What follows is a table of bulk modulus and volume per atom for 16 crystals of space group Cmmm, computed with PBEsol in Quantum ESPRESSO. Unlike the other columns, the mean atomic mass follows from the formula alone.

<table>
<tr><th>crystal</th><th>bulk modulus (GPa)</th><th>mean atomic mass (u)</th><th>volume per atom (Å³)</th></tr>
<tr><td>Na2YTe2F</td><td>38.80</td><td>68.2</td><td>27.829</td></tr>
<tr><td>SrCaCu4Si4</td><td>100.19</td><td>49.4</td><td>16.258</td></tr>
<tr><td>TiNbMo2</td><td>209.20</td><td>83.2</td><td>15.865</td></tr>
<tr><td>CaCdF4</td><td>75.85</td><td>38.1</td><td>15.501</td></tr>
<tr><td>TiAl6W</td><td>135.27</td><td>49.2</td><td>15.027</td></tr>
<tr><td>Al3Pd5</td><td>181.47</td><td>76.6</td><td>14.151</td></tr>
<tr><td>YAlIn2N4</td><td>188.75</td><td>50.2</td><td>11.879</td></tr>
<tr><td>MgFeF4</td><td>105.00</td><td>26.0</td><td>11.456</td></tr>
<tr><td>TiIrO4</td><td>260.82</td><td>50.7</td><td>10.539</td></tr>
<tr><td>SiGeSn2O8</td><td>226.65</td><td>38.8</td><td>10.350</td></tr>
<tr><td>Si2SnPbO8</td><td>223.62</td><td>42.5</td><td>10.340</td></tr>
<tr><td>ZrSiO4</td><td>245.94</td><td>30.6</td><td>10.279</td></tr>
<tr><td>HfSiO4</td><td>256.57</td><td>45.1</td><td>10.156</td></tr>
<tr><td>SiGe2SnO8</td><td>229.02</td><td>35.0</td><td>9.648</td></tr>
<tr><td>TiSiO4</td><td>256.69</td><td>23.3</td><td>9.107</td></tr>
<tr><td>Si3SnO8</td><td>260.66</td><td>27.6</td><td>8.874</td></tr>
</table>

There is a tendency for bulk modulus and volume per atom to move in opposite directions: where the bulk modulus is higher, the volume per atom is usually smaller. Against the tendency, TiIrO4 and SiGe2SnO8 stand the other way round in volume per atom: TiIrO4 has the higher bulk modulus (260.82 GPa vs. 229.02 GPa), but a volume per atom of 10.539 Å³, which is larger than 9.648 Å³. Of all entries, TiIrO4 shows the highest bulk modulus, 260.82 GPa, and Na2YTe2F the lowest, 38.80 GPa. Going down the group in TiSiO4 256.69 GPa, ZrSiO4 245.94 GPa, HfSiO4 256.57 GPa, the bulk modulus doesn't change in one direction all the way. Splitting the table, the 3 crystals that contain fluorine average 73.22 GPa in bulk modulus, and the others 213.45 GPa.